This table collects calculated minimum direct gap and electron affinity for 13 films with (11-20) faces that contain arsenic. All values come from HSE06 calculations carried out in VASP. All structures used here had first been relaxed with PBEsol.

```json
[
  {"crystal": "GaIn2As2P(11-20)", "crystal structure": "P3m1", "film": "6.2 Å", "minimum direct gap (eV)": 1.329, "electron affinity (eV)": 4.4},
  {"crystal": "AlIn2Sb2As(11-20)", "crystal structure": "P3m1", "film": "4.4 Å", "minimum direct gap (eV)": 2.121, "electron affinity (eV)": 3.4},
  {"crystal": "AlIn2SbAs2(11-20)", "crystal structure": "P3m1", "film": "8.7 Å", "minimum direct gap (eV)": 1.645, "electron affinity (eV)": 3.7},
  {"crystal": "AlGaSbAs(11-20)", "crystal structure": "P3m1", "film": "6.3 Å", "minimum direct gap (eV)": 1.519, "electron affinity (eV)": 4.4},
  {"crystal": "Mg5Si5Sb2As8(11-20)", "crystal structure": "–", "film": "10 Å, Sb at the surface", "minimum direct gap (eV)": 0.833, "electron affinity (eV)": 4.2},
  {"crystal": "Al3AsP2(11-20)", "crystal structure": "P3m1", "film": "7.8 Å", "minimum direct gap (eV)": 2.144, "electron affinity (eV)": 4.1},
  {"crystal": "KSn2AsBr2(11-20)", "crystal structure": "P-6m2", "film": "4.2 Å", "minimum direct gap (eV)": 1.992, "electron affinity (eV)": 3.0},
  {"crystal": "Ga3SbAsP(11-20)", "crystal structure": "P3m1", "film": "4.1 Å", "minimum direct gap (eV)": 2.350, "electron affinity (eV)": 3.5},
  {"crystal": "B3BiSbAs(11-20)", "crystal structure": "P3m1", "film": "7.3 Å", "minimum direct gap (eV)": 1.278, "electron affinity (eV)": 4.1},
  {"crystal": "Al2GaSbAs2(11-20)", "crystal structure": "P3m1", "film": "6.2 Å", "minimum direct gap (eV)": 0.797, "electron affinity (eV)": 4.8},
  {"crystal": "CaCd2As2(11-20)", "crystal structure": "P-3m1", "film": "4.4 Å", "minimum direct gap (eV)": 1.701, "electron affinity (eV)": 3.3},
  {"crystal": "GaInAs2(11-20)", "crystal structure": "R3m", "film": "4.2 Å", "minimum direct gap (eV)": 2.441, "electron affinity (eV)": 3.3},
  {"crystal": "AlAs(11-20)", "crystal structure": "wurtzite", "film": "12.0 Å", "minimum direct gap (eV)": 2.286, "electron affinity (eV)": 3.6}
]
```

- No crystal in the table exceeds the electron affinity of Al2GaSbAs2(11-20), which is 4.8 eV, and none falls below that of KSn2AsBr2(11-20), which is 3.0 eV.
- A larger minimum direct gap generally goes with a smaller electron affinity in this table, with some exceptions.
- The tendency does not hold for Ga3SbAsP(11-20) and KSn2AsBr2(11-20). With a minimum direct gap of 2.350 eV, Ga3SbAsP(11-20) exceeds KSn2AsBr2(11-20) (1.992 eV), while its electron affinity of 3.5 eV is larger than the 3.0 eV of KSn2AsBr2(11-20).